**Change in volume per atom, distance to the site's neighbours and maximum gap near the Fermi level of zirconium-doped crystals**

The table lists the change in volume per atom, distance to the site's neighbours and maximum gap near the Fermi level of 8 zirconium-doped crystals, all calculated with PBE in VASP 6.6.1.

| crystal | crystal structure | defect | change in volume (%) | mean distance to neighbours (Å) | max. gap near the Fermi level (eV) |
|---|---|---|---|---|---|
| YSc2AlN4 | P2/m | Zr-doped, cell of 32 atoms | -1.7 | 2.2319 | 0.3 |
| AlIn3O6 | R3 | Zr-doped, cell of 40 atoms | 3.7 | 2.1128 | 1.5 |
| Ta2O5 | Cmmm | Zr-doped, cell of 28 atoms | 1.6 | 2.0999 | 2.3 |
| BaTiO3 | Amm2 | Zr-doped, +0.5% biaxial strain in the (001) plane, cell of 30 atoms | 0.6 | 2.0652 | 2.4 |
| HfTiPb2O6 | Amm2 | Zr-doped, cell of 40 atoms | 0.5 | 2.1119 | 2.8 |
| AlGaO3 | R32 | Zr-doped, cell of 40 atoms | 4.6 | 2.1040 | 3.4 |
| LuYO3 | P3m1 | Zr-doped, cell of 30 atoms | -0.9 | 2.2606 | 3.9 |
| HfGeO4 | I4_1/a | Zr-doped, cell of 24 atoms | 0.5 | 2.2198 | 4.0 |

Zr-doped AlGaO3 has the largest change in volume per atom in the table, 4.6 %, and Zr-doped YSc2AlN4 the smallest, -1.7 %. The table shows a tendency for the change in volume per atom to decrease as the distance to the site's neighbours increases.

Compare Zr-doped AlIn3O6 with Zr-doped BaTiO3: the distance to the site's neighbours of Zr-doped AlIn3O6, 2.1128 Å, exceeds that of Zr-doped BaTiO3, 2.0652 Å, yet the change in volume per atom of Zr-doped AlIn3O6, 3.7 %, is larger than the 0.6 % of Zr-doped BaTiO3. For Zr-doped Ta2O5 the distance to the site's neighbours is 2.0999 Å and for Zr-doped AlGaO3 it is 2.1040 Å, almost the same, but the change in volume per atom reaches 1.6 % and 4.6 % respectively.